This table gathers 13 crystals that contain magnesium and gives the mean nearest-neighbour distance and band gap of each, as optB88-vdW predicts them in SIESTA.

```
crystal	mean nearest-neighbour distance (Å)	band gap (eV)
MgPb3 (P-6m2)	3.324	0.0
Mg14CdSb (P-6m2)	3.132	0.0
LiMg (CsCl type)	2.971	0.0
LiMgPdSn (F-43m)	2.830	0.0
MgCdTe2 (I-42d)	2.826	1.5
Mg4As2S (P4/mmm)	2.663	0.0
CaMgInAgSe4 (I-4)	2.636	1.2
MgCl2 (R-3m)	2.531	5.5
Mg3HgSeS3 (P3m1)	2.515	0.9
MgS (zinc blende)	2.477	3.4
Mg3SiGe2P3N3 (P31m)	2.009	1.4
Mg3Si2GeP3N3 (P31m)	1.983	1.6
Mg2TiO4 (spinel)	1.926	4.4
```

Where the band gap is larger, the mean nearest-neighbour distance tends to be smaller. The trend does not hold for MgCdTe2 and Mg3HgSeS3. The band gap of MgCdTe2 (1.5 eV) exceeds that of Mg3HgSeS3 (0.9 eV), while the mean nearest-neighbour distance of MgCdTe2 (2.826 Å) is larger than the 2.515 Å of Mg3HgSeS3. Between Mg2TiO4, at 1.926 Å, and MgPb3, at 3.324 Å, lie the mean nearest-neighbour distances of all the other crystals.